Debye temperature, density and mean nearest-neighbour distance of crystals of four elements

The table gives Debye temperature, density and mean nearest-neighbour distance for 9 crystals of four elements, calculated with PBE in the unnamed code.

| crystal | elastic Debye temperature (K) | density (g/cm³) | mean nearest-neighbour distance (Å) |
|---|---|---|---|
| Sc3AlGaN5 (R3m) | 758 | 4.756 | 2.176 |
| MgZnSnO4 (Imma) | 470 | 5.465 | 2.029 |
| Sc2AsPO8 (I-4m2) | 621 | 3.939 | 1.722 |
| GaBPN (P3m1) | 744 | 4.332 | 1.786 |
| CaAl2Ga2O7 (P-1) | 475 | 3.571 | 1.829 |
| SiGe3Sn3C (R3m) | 275 | 5.330 | 2.287 |
| In2CuAgSe4 (I-4) | 198 | 5.486 | 2.527 |
| KTa2AgO6 (P4/mmm) | 480 | 7.800 | 2.167 |
| Cs2Pb2IBr5 (I4/mmm) | 123 | 4.481 | 3.270 |

Of all entries, Sc3AlGaN5 has the highest Debye temperature (758 K) and Cs2Pb2IBr5 the lowest (123 K). Broadly, Debye temperature falls as mean nearest-neighbour distance rises. The tendency fails for Sc3AlGaN5 and CaAl2Ga2O7: mean nearest-neighbour distance 2.176 Å against 1.829 Å, Debye temperature 758 K against 475 K. The crystal with the larger mean nearest-neighbour distance, Sc3AlGaN5, has the higher Debye temperature.